Table 1 gives calculated values of formation energy and volume per atom for 6 crystals of space group Ama2 that contain germanium. The calculations used PBE and were run in VASP. The mean atomic mass requires no calculation beyond the formula of each crystal.

| crystal | mean atomic mass (u) | formation energy (eV/atom) | volume per atom (Å³) |
|---|---|---|---|
| Zr10Cr3Ge | 81.5 | -0.015 | 20.6 |
| Pr2Mn3Ge | 86.5 | -0.040 | 19.4 |
| Er2Cr3Ge | 93.9 | -0.028 | 17.5 |
| YCr2Ge | 66.4 | -0.060 | 16.8 |
| Zr2Mn3Ge | 70.0 | -0.357 | 15.1 |
| Mn2FeGe | 59.6 | -0.085 | 11.9 |

Crystals with a larger volume per atom tend to have a higher formation energy. A counterexample is found in Pr2Mn3Ge and Er2Cr3Ge. With 19.4 Å³ against 17.5 Å³, Pr2Mn3Ge has the larger volume per atom. With -0.040 eV/atom against -0.028 eV/atom, its formation energy is still lower than that of Er2Cr3Ge. Of the crystals listed, Zr10Cr3Ge has the largest volume per atom, at 20.6 Å³. The smallest volume per atom belongs to Mn2FeGe, at 11.9 Å³.

A slight overestimate of volume is typical for PBE. The corresponding densities are slightly underestimated.